**A table of films that contain oxygen with their band gap, electron affinity and ionisation energy**

The values in the table were not taken from experiment but calculated with WC in GPAW 26.7.0: they gave the band gap, electron affinity and ionisation energy of 8 films that contain oxygen. The structures used here had first been relaxed with a different method, LDA.

| crystal | crystal structure | film | band gap (eV) | electron affinity (eV) | ionisation energy (eV) |
|---|---|---|---|---|---|
| ZrO2(100) | Pca2_1 | 10.4 Å | 3.5 | 3.807 | 7.4 |
| ZnCd2Sn3O9(0001) | – | 15 Å, Zn at the surface | 1.5 | 5.537 | 7.1 |
| CdSnO3(0001) | – | 15 Å, Cd at the surface | 1.5 | 4.889 | 6.4 |
| MgCd2Sn3O9(0001) | – | 15 Å, Mg at the surface | 1.6 | 4.540 | 6.2 |
| Mg2ZnO3(10-10) | P-3m1 | 5.1 Å | 2.0 | 3.745 | 5.7 |
| ZnO(100) | P4_2/mnm | 5.6 Å | 1.5 | 3.946 | 5.4 |
| Sc2TiSiO7(010) | Cm | 4.3 Å | 3.2 | 2.118 | 5.3 |
| SrCd2Sn3O9(0001) | – | 15 Å, Sr at the surface | 1.7 | 1.525 | 3.2 |

Crystals with a larger electron affinity mostly had a higher ionisation energy as well, though the tendency was not strict. Comparing CdSnO3(0001) with ZrO2(100) gave a counterexample. The electron affinity of CdSnO3(0001), 4.889 eV, was larger than that of ZrO2(100), 3.807 eV, whereas its ionisation energy, 6.4 eV, was lower than the 7.4 eV found for ZrO2(100). Of all entries, ZnCd2Sn3O9(0001) had the largest electron affinity (5.537 eV) and SrCd2Sn3O9(0001) the smallest electron affinity (1.525 eV). For ZrO2(100) and Mg2ZnO3(10-10), the electron affinity hardly differed (3.807 eV against 3.745 eV), yet the ionisation energy was 7.4 eV for the first and 5.7 eV for the second.